Band gap, electron affinity and ionisation energy of films with (11-20) faces

Here are 8 films with (11-20) faces. We calculated their band gap, electron affinity and ionisation energy with rev-vdW-DF2, using CP2K 2026.2.

| crystal | crystal structure | film | band gap (eV) | electron affinity (eV) | ionisation energy (eV) |
|---|---|---|---|---|---|
| LaYO3(11-20) | P3m1 | 7.6 Å | 2.59 | 1.704 | 4.3 |
| AlBN2(11-20) | – | 7 Å, N at the surface | 2.42 | 2.734 | 5.2 |
| ZnCdTe2(11-20) | P3m1 | 8.8 Å | 1.72 | 3.712 | 5.4 |
| Al5B5P2N8(11-20) | – | 7 Å, P at the surface | 1.69 | 3.820 | 5.5 |
| Al5B5Sb2N8(11-20) | – | 7 Å, Sb at the surface | 1.04 | 3.937 | 5.0 |
| Al5B5As2N8(11-20) | – | 7 Å, As at the surface | 1.38 | 3.954 | 5.3 |
| InBSbN(11-20) | P3m1 | 3.6 Å | 0.47 | 4.069 | 4.5 |
| Al2CS(11-20) | R-3m | 6.4 Å | 0.42 | 4.265 | 4.7 |

For the band gap, the two ends are LaYO3(11-20) at 2.59 eV and Al2CS(11-20) at 0.42 eV. Put the electron affinity next to the band gap. Mostly, when one goes up, the other goes down. Here's an exception. The electron affinity of Al5B5As2N8(11-20), 3.954 eV, is larger than the 3.937 eV of Al5B5Sb2N8(11-20). Even so, the band gap of Al5B5As2N8(11-20) is larger: 1.38 eV, where Al5B5Sb2N8(11-20) has 1.04 eV.